**Crystals of space group Fm-3m compared by minimum direct gap and formation energy**

Using the unnamed code with r2SCAN, we computed the minimum direct gap and formation energy of 8 crystals of space group Fm-3m. The table summarizes the results.

```
crystal     minimum direct gap (eV)  formation energy (eV/atom)
SiF3                          4.966                      −2.709
Ba2LaSbO6                     4.942                      −2.854
Ba2YSbO6                      4.759                      −2.957
Ba2NaReO6                     2.402                      −2.548
Ba2ScSbO6                     4.241                      −2.958
Cs2AlCuCl6                    1.158                      −1.746
TaAlPb2O6                     3.214                      −2.431
Cs2CuBiCl6                    1.933                      −1.558
```

As the minimum direct gap rises, the formation energy mostly drops, though not in every case. Despite a minimum direct gap of 4.966 eV, larger than the 4.241 eV of Ba2ScSbO6, SiF3 has a formation energy of −2.709 eV/atom, which is higher than the −2.958 eV/atom of Ba2ScSbO6.